We calculate the band gap and lattice parameter a of 12 crystals with the fluorite structure with AM05, using SIESTA, and collect the values in the table below.

| crystal | band gap (eV) | a (Å) |
|---|---|---|
| BaCl2 | 5.9 | 7.311 |
| SrCl2 | 5.5 | 6.987 |
| CaCl2 | 5.1 | 6.692 |
| TaAl2 | 0.0 | 6.188 |
| SrH2 | 0.6 | 5.846 |
| WSi2 | 0.0 | 5.828 |
| SrF2 | 7.0 | 5.806 |
| NiW2 | 0.0 | 5.702 |
| CaF2 | 7.4 | 5.444 |
| NiCu2 | 0.0 | 5.384 |
| ZrO2 | 3.3 | 5.077 |
| SiO2 | 1.9 | 4.548 |

The lattice parameter a does not follow the band gap in any clear way here. The 3 crystals that contain chlorine have a mean lattice parameter a of 6.997 Å, the others a mean of 5.536 Å. AM05 usually gives band gaps below the measured values.